## Table of elastic constant C12, elastic constant C11 and maximum zone-centre phonon frequency without LO shift for crystals of space group P2_13

VASP was used with PBEsol for all entries. The table holds elastic constant C12, elastic constant C11 and maximum zone-centre phonon frequency without LO shift. It covers 8 crystals of space group P2_13.

```
crystal	C12 (GPa)	C11 (GPa)	max. phonon at Γ, no LO shift (cm⁻¹)
NiAsSe	67.00	227.8	253.4
IrSbTe	69.86	280.9	206.3
PdSbS	72.19	174.2	278.3
IrSbS	80.76	324.2	356.2
CoGe	133.77	287.9	299.8
GaRh	146.34	295.0	262.0
OsSi	212.73	275.4	477.8
IrSi	212.78	394.5	356.5
```

Among these crystals, OsSi has the highest maximum zone-centre phonon frequency without LO shift. IrSbTe has the lowest one. Compare the elastic constant C12 with the maximum zone-centre phonon frequency without LO shift. Crystals with a higher elastic constant C12 mostly have a higher maximum zone-centre phonon frequency without LO shift too. This is a tendency, not a rule. Not every pair fits. GaRh has the higher elastic constant C12, 146.34 GPa compared with 80.76 GPa for IrSbS. Its maximum zone-centre phonon frequency without LO shift, 262.0 cm⁻¹, is lower than the 356.2 cm⁻¹ of IrSbS. The elastic constant C12 of OsSi is 212.73 GPa. The elastic constant C12 of IrSi is 212.78 GPa, nearly the same. The maximum zone-centre phonon frequency without LO shift is 477.8 cm⁻¹ for OsSi and 356.5 cm⁻¹ for IrSi.